Crystals that contain nickel: calculated Fermi velocity, elastic constant C11 and Young's modulus

For 10 crystals that contain nickel, the table shows the Fermi velocity, elastic constant C11 and Young's modulus. These were obtained from PBEsol calculations in GPAW.

```
crystal	structure	mean Fermi velocity (×10⁵ m/s)	C11 (GPa)	Young's modulus (GPa)
BeFeNiSi	F-43m	2.948	340.1	306.3
NiW3	Cu3Au type	5.424	344.0	249.3
AlCoNiRu	F-43m	1.888	244.6	196.3
ScNi3	Cu3Au type	2.183	230.6	196.3
ZnNi2Cu	Heusler	5.980	212.2	172.2
InNi	CsCl type	7.263	170.4	122.3
NiSiGe	half-Heusler	7.472	182.4	115.3
InNiSb	half-Heusler	7.452	159.2	100.2
NiGe2	fluorite	7.940	170.9	97.5
Ni2AgGe	Heusler	5.694	182.5	29.3
```

- As a tendency, the elastic constant C11 is higher in crystals whose Young's modulus is higher. This does not hold for every pair.
- Compare InNi with Ni2AgGe. The Young's modulus is higher for InNi (122.3 GPa) than for Ni2AgGe (29.3 GPa). Still, the elastic constant C11 of InNi is lower, at 170.4 GPa against 182.5 GPa.
- The Young's modulus averages 80.7 GPa over the 3 crystals that contain germanium. Over the rest it averages 191.8 GPa.